We calculated the gap between filled and empty levels and defect formation energy of 9 point defects in crystals that contain selenium with PBE. The calculations used VASP 6.6.1. The table gives the results.

```
crystal   crystal structure                                                    defect  gap between filled and empty levels (eV)  defect formation energy (eV)
Ga2Se2S                  P1          S-on-Se antisite (site 3 of 4), cell of 30 atoms                                       1.1                          -0.1
Cd3SeS2                P3m1                        S-on-Se antisite, cell of 24 atoms                                       0.7                          -0.1
Cd2TeSe               P-4m2                       Cd-on-Te antisite, cell of 32 atoms                                       0.5                           2.2
Zn5Se2S3                 Cm                Se vacancy (site 2 of 2), cell of 29 atoms                                       1.5                           3.2
LiBiSe2                R-3m                       Li-on-Bi antisite, cell of 28 atoms                                       0.0                           0.3
ZnAl2Se4                I-4         Zn-on-Al antisite (site 2 of 2), cell of 35 atoms                                       0.0                           1.8
LiGaSe2                 R3m      Se vacancy (next to 3 Ga and 1 Li), cell of 27 atoms                                       0.9                           2.5
InAuSe2                   –  Au-on-Se antisite (4-fold site), sheet, cell of 36 atoms                                       0.0                           2.1
Cd3Te2Se               P3m1                       Cd-on-Se antisite, cell of 24 atoms                                       0.1                           2.8
```

In this table, defect formation energy and gap between filled and empty levels show no clear relation.

Only neutral defects are considered. The pure elements serve as the reservoirs for exchanged atoms.